Electronic permittivity and mean nearest-neighbour distance, computed for crystals that contain nitrogen

Unnamed-code calculations with LDA supplied the electronic permittivity and mean nearest-neighbour distance of the 11 crystals that contain nitrogen tabulated below.

| crystal | electronic relative permittivity | mean nearest-neighbour distance (Å) |
|---|---|---|
| Ge3N4 (P31c) | 5.048 | 1.821 |
| GaAlN2 (P-4m2) | 5.076 | 1.892 |
| AlN (rock salt) | 5.100 | 2.006 |
| AlN (NiAs type) | 5.226 | 2.021 |
| ZrSi5N8 (I-4) | 5.426 | 1.746 |
| ScAlN2 (R-3m) | 8.052 | 2.092 |
| Hf5GeN8 (I-4) | 8.718 | 1.963 |
| Sc3GaInN5 (R3m) | 9.363 | 2.195 |
| Sc3Ga2N5 (R-3m) | 9.411 | 2.154 |
| Zr2SN2 (P6_3/mmc) | 9.815 | 2.241 |
| Y2ScInN4 (R-3m) | 9.857 | 2.318 |

In this set the mean nearest-neighbour distance is largest for Y2ScInN4 (2.318 Å) and smallest for ZrSi5N8 (1.746 Å). Crystals with a higher electronic permittivity tend to have a larger mean nearest-neighbour distance as well. Compared with GaAlN2, ZrSi5N8 has a higher electronic permittivity, 5.426 against 5.076. Even so, its mean nearest-neighbour distance of 1.746 Å is smaller than that of GaAlN2, 1.892 Å.